A comparison of density and mean nearest-neighbour distance among crystals of space group Imma

The following table summarises calculated density and mean nearest-neighbour distance for 9 crystals of space group Imma, obtained with rev-vdW-DF2 in CP2K. Unlike the other columns, the mean atomic mass does not come from the calculations. It is fixed by the formula of each crystal.

| crystal | density (g/cm³) | mean atomic mass (u) | mean nearest-neighbour distance (Å) |
|---|---|---|---|
| Cd2SnO4 | 6.58 | 58.2 | 2.152 |
| Ca2SnO4 | 4.11 | 37.6 | 2.165 |
| SrHfO3 | 7.63 | 62.8 | 2.166 |
| SrZrO3 | 5.32 | 45.4 | 2.191 |
| MoGeS4 | 4.09 | 49.5 | 2.416 |
| SiGe2 | 4.23 | 57.8 | 2.437 |
| ZrSnS4 | 3.95 | 56.4 | 2.579 |
| HfSnTe2S2 | 6.07 | 102.8 | 2.677 |
| ZrVW | 10.42 | 108.7 | 2.785 |

The two ends of the range in density are marked by ZrVW, with 10.42 g/cm³, and by ZrSnS4, with 3.95 g/cm³. Sorting the crystals by density reveals a general tendency for the mean atomic mass to be higher where the density is higher. The trend does not hold for every pair. For Ca2SnO4 the density is 4.11 g/cm³, higher than the 3.95 g/cm³ of ZrSnS4, but the mean atomic mass of Ca2SnO4 is 37.6 u, which is lower than the 56.4 u found for ZrSnS4. Why is ZrSnS4 less dense than Ca2SnO4, when its atoms are heavier? The explanation lies in the volumes: each atom of ZrSnS4 occupies 23.7 Å³, each atom of Ca2SnO4 only 15.2 Å³, and since density is mean atomic mass over volume per atom, this difference decides the outcome.